We calculated the density and volume per atom of 11 crystals that contain zirconium with PBEsol, using GPAW. The table collects the results. The mean atomic mass is not a calculated result. It follows from the formula.

\begin{tabular}{lrrr}
\hline
crystal & density (g/cm³) & mean atomic mass (u) & volume per atom (Å³) \\
\hline
Ba2ZrTiSe6 (P-3m1) & 5.674 & 89 & 26.0 \\
Zr2HfSnSe8 (I-4) & 6.529 & 93 & 23.6 \\
Ba2ZrTiS6 (P-3m1) & 4.309 & 61 & 23.4 \\
Zr2Ge2SnC (I-4m2) & 5.477 & 76 & 23.2 \\
Zr4Cu3Ir (P4/mmm) & 9.166 & 93 & 16.9 \\
ZrGa5Co (P4/mmm) & 7.512 & 71 & 15.8 \\
BaSrZrHfO6 (P4mm) & 6.879 & 59 & 14.3 \\
ZrHf4TiN4 (Pm) & 11.314 & 91 & 13.3 \\
Zr3GeO8 (P2/m) & 5.530 & 40 & 11.9 \\
ZrNbCN (R3m) & 7.641 & 53 & 11.4 \\
ZrTiNbN3 (I4mm) & 7.171 & 46 & 10.6 \\
\hline
\end{tabular}

Crystals with a higher mean atomic mass mostly have a larger volume per atom too. ZrHf4TiN4 and Ba2ZrTiS6 go against this. ZrHf4TiN4 has the higher mean atomic mass, 91 u to 61 u, while its volume per atom of 13.3 Å³ is smaller than the 23.4 Å³ of Ba2ZrTiS6. Calculations of this kind do not show whether all of these crystals can be made, and some of them exist only on paper.